The transverse speed of sound and elastic constant C33 of crystals of space group I4_1/amd

The table lists the transverse speed of sound and elastic constant C33 of 15 crystals of space group I4_1/amd. All values were calculated with MACE-MPA-0 in MACE 0.3.16.

```
crystal  transverse speed of sound (km/s)  C33 (GPa)
NbWSi4                                4.6     590.95
CaLi4N2                               4.5     129.83
TaBO4                                 4.4     636.75
TiO2                                  3.9     190.74
CaZnO2                                3.6     283.03
TaGaO4                                3.3     455.30
TaAlO4                                3.2     390.21
YSbO4                                 3.1     252.99
LaAsO4                                2.7     264.13
BaLi2O2                               2.6     125.88
ZrO2                                  2.5     190.16
YBiO4                                 2.2     227.55
SrCrO4                                2.1     151.28
ZnAu2O4                               1.7      54.19
CsReS4                                1.1      34.65
```

- The elastic constant C33 is highest for TaBO4, with 636.75 GPa. It is lowest for CsReS4, with 34.65 GPa.
- The elastic constant C33 and the transverse speed of sound tend to rise together. Where the elastic constant C33 is higher, the transverse speed of sound is mostly higher too.
- LaAsO4 and CaLi4N2 go against this tendency. The elastic constant C33 of LaAsO4 is higher, 264.13 GPa against 129.83 GPa. Yet its transverse speed of sound is lower, 2.7 km/s against 4.5 km/s.
- Consider TaBO4 636.75 GPa, TaAlO4 390.21 GPa, TaGaO4 455.30 GPa. Only one element changes, going down its group. The elastic constant C33 shows no steady trend.
- The mean elastic constant C33 is 494.09 GPa for the 3 crystals that contain tantalum. It is 207.95 GPa for the remaining crystals.